Using VASP and PBE, we determined the ionisation energy, band gap and mean nearest-neighbour distance of 7 films with (010) faces. The table summarizes these results.

```
crystal,crystal structure,film,ionisation energy (eV),band gap (eV),mean nearest-neighbour distance (Å)
TiGeO4(010),Cmmm,13.0 Å,7.746,1.36,1.88
NbVO5(010),Cm,7.5 Å,6.996,1.98,1.74
MgZnO2(010),Cm,6.6 Å,5.730,2.10,1.92
GaCuSeS(010),Cc,3.9 Å,5.654,1.97,2.27
Al2InAs3(010),Imm2,12.4 Å,5.129,0.90,2.50
Al3Ga2Sb3As2(010),Cm,8.5 Å,4.893,0.90,2.56
Sc3In2N5(010),Immm,4.6 Å,3.969,1.40,2.20
```

In general, a larger mean nearest-neighbour distance went together with a smaller band gap, although not in every case. Against this tendency, the mean nearest-neighbour distance of GaCuSeS(010) (2.27 Å) exceeded that of TiGeO4(010) (1.88 Å), while the band gap of GaCuSeS(010), at 1.97 eV, was larger than that of TiGeO4(010), at 1.36 eV. Grouping the crystals showed a mean band gap of 1.81 eV for the 3 that contain oxygen, against 1.29 eV for all others.